The ionisation energy, electron affinity and band gap given below were computed for 10 films with (001) faces that contain tin at the r2SCAN level, with GPAW used for all runs.

| crystal | crystal structure | film | ionisation energy (eV) | electron affinity (eV) | band gap (eV) |
|---|---|---|---|---|---|
| PtSnSe(001) | P2_13 | 6.4 Å | 5.436 | 4.59 | 0.846 |
| HfSnO4(001) | P2_1/c | 5.3 Å | 7.140 | 4.00 | 3.142 |
| GeSn(001) | Pmma | 12.3 Å, H-capped | 4.689 | 4.48 | 0.209 |
| SrSnTe2(001) | – | 13 Å, Sn at the surface | 4.954 | 4.01 | 0.940 |
| Si3Sn(001) | Cmcm | 6.0 Å, H-capped | 4.929 | 3.25 | 1.676 |
| SiSn(001) | Pmma | 18.3 Å, H-capped | 4.370 | 4.08 | 0.293 |
| SnS2(001) | Fd-3m | 5.3 Å | 6.158 | 4.56 | 1.598 |
| GeSnO4(001) | I4_1/a | 10.7 Å | 8.194 | 6.26 | 1.931 |
| SnO2(001) | Fd-3m | 11.2 Å | 6.538 | 4.90 | 1.638 |
| SnSe(001) | rock salt | 15.0 Å | 3.997 | 3.78 | 0.220 |

Of all entries, HfSnO4(001) has the largest band gap, at 3.142 eV, while GeSn(001) has the smallest band gap, at 0.209 eV. A larger band gap mostly goes together with a higher ionisation energy in this table. An exception is found for Si3Sn(001) and PtSnSe(001): Si3Sn(001) has the larger band gap of the two (1.676 eV against 0.846 eV), yet its ionisation energy is lower (4.929 eV against 5.436 eV).